## Results of a calculation of outward shift of the neighbours and density of states near the Fermi level for point defects in crystals that contain nitrogen

Collected here are the outward shift of the neighbours and density of states near the Fermi level of 13 point defects in crystals that contain nitrogen. None of the values is taken from experiment, since each was obtained in a PBE calculation with VASP.

```
crystal      crystal structure                                               defect  mean outward shift of neighbours (Å)  DOS within 0.4 eV of the Fermi level (states/eV per atom)
Nb4C3N                    Fmm2            C vacancy (site 2 of 2), cell of 23 atoms                                  0.05                                                      0.598
TaMo2N3                   Pmm2                  Mo-on-Ta antisite, cell of 24 atoms                                  0.01                                                      0.474
TiNbN2                   P-6m2                          N vacancy, cell of 35 atoms                                  0.03                                                      0.469
W4MoN5                   P-6m2            N vacancy (site 2 of 3), cell of 39 atoms                                 -0.05                                                      0.447
MoN                   P6_3/mmc           Mo vacancy (site 2 of 2), cell of 31 atoms                                  0.01                                                      0.413
Zr3NbN4                 I4/mmm           Zr vacancy (site 2 of 3), cell of 31 atoms                                  0.04                                                      0.402
TaNbVN3                   P3m1   N vacancy (next to 3 Nb and 3 V), cell of 23 atoms                                  0.03                                                      0.367
Hf3NbN4                  Pm-3m  N vacancy (next to 4 Hf and 2 Nb), cell of 31 atoms                                 -0.03                                                      0.351
ZrTiN2                    R-3m                         Zr vacancy, cell of 27 atoms                                  0.04                                                      0.306
Nb3W2C2N3                 P3m1            W vacancy (site 1 of 2), cell of 39 atoms                                  0.11                                                      0.274
ZrHfN2                   P-6m2                         Zr vacancy, cell of 35 atoms                                  0.10                                                      0.263
Zr4C3N                    R-3m      N-on-C antisite (site 1 of 2), cell of 32 atoms                                  0.01                                                      0.204
Ga4In2As3N3               P3m1    As-on-In antisite (3-fold site), cell of 36 atoms                                  0.01                                                      0.173
```

Comparing the outward shift of the neighbours with the density of states near the Fermi level, we find no consistent pattern in these data.